Formation energy and net spin moment per atom outside the frozen 4f shells in crystals that contain iron

Calculations with PBE in VASP give the formation energy and net spin moment per atom outside the frozen 4f shells shown here. The set holds 9 crystals that contain iron. Not all of these crystals may be possible to make. The calculations do not settle this, and some exist only on paper.

```
crystal	structure	formation energy (eV/atom)	net moment per atom, without frozen 4f (μB)
NdFe2Ni6Ge3	C2/c	-0.311	0.446
Tm2YFe13B2	P6/mmm	-0.180	1.382
PrFe6Ge6	Cmcm	-0.232	0.902
Sm4Cr5Fe3	P6_3/mmc	0.289	0.563
ErFeNiSn3	I4/mmm	-0.221	0.253
SmFeCo3B	P6/mmm	-0.277	0.748
BaSm2FeS5	I4/mcm	-1.972	0.444
Tm2FeB4	Ibam	0.005	0.247
ErAl8Fe4	I4/mmm	-0.429	0.407
```

Sm4Cr5Fe3 has the highest formation energy in the table, at 0.289 eV/atom. BaSm2FeS5 has the lowest formation energy, at -1.972 eV/atom. No clear link between net spin moment per atom outside the frozen 4f shells and formation energy appears here. Compare NdFe2Ni6Ge3 with BaSm2FeS5. Their net spin moment per atom outside the frozen 4f shells values, 0.446 μB and 0.444 μB, nearly match. Their formation energy values, -0.311 eV/atom and -1.972 eV/atom, clearly do not.